# Crystals with the fcc structure: Poisson's ratio, Young's modulus, mean nearest-neighbour distance and elastic constant C44

I ran MACE-MPA-0 calculations in MACE on 9 crystals with the fcc structure to get their Poisson's ratio, Young's modulus, mean nearest-neighbour distance and elastic constant C44. The table gives the results.

```
crystal  Poisson's ratio  Young's modulus (GPa)  mean nearest-neighbour distance (Å)  C44 (GPa)
Co                  0.28                    270                               2.4888      146.1
Ni                  0.31                    248                               2.4900      136.0
Fe                  0.07                    162                               2.4418      120.0
Cu                  0.34                    123                               2.5738       78.6
Pd                  0.35                    125                               2.7999       74.5
Sc                  0.27                     67                               3.2697       43.2
La                  0.21                     40                               3.7340       23.1
Pb                  0.39                     27                               3.5360       13.7
Sr                  0.27                     20                               4.2634       10.2
```

The mean nearest-neighbour distance ranges from 2.4418 Å for Fe to 4.2634 Å for Sr. Where the mean nearest-neighbour distance is larger, the elastic constant C44 tends to be lower, with some exceptions. Compare Co with Fe: the first has the larger mean nearest-neighbour distance (2.4888 Å against 2.4418 Å) and still the higher elastic constant C44 (146.1 GPa against 120.0 GPa).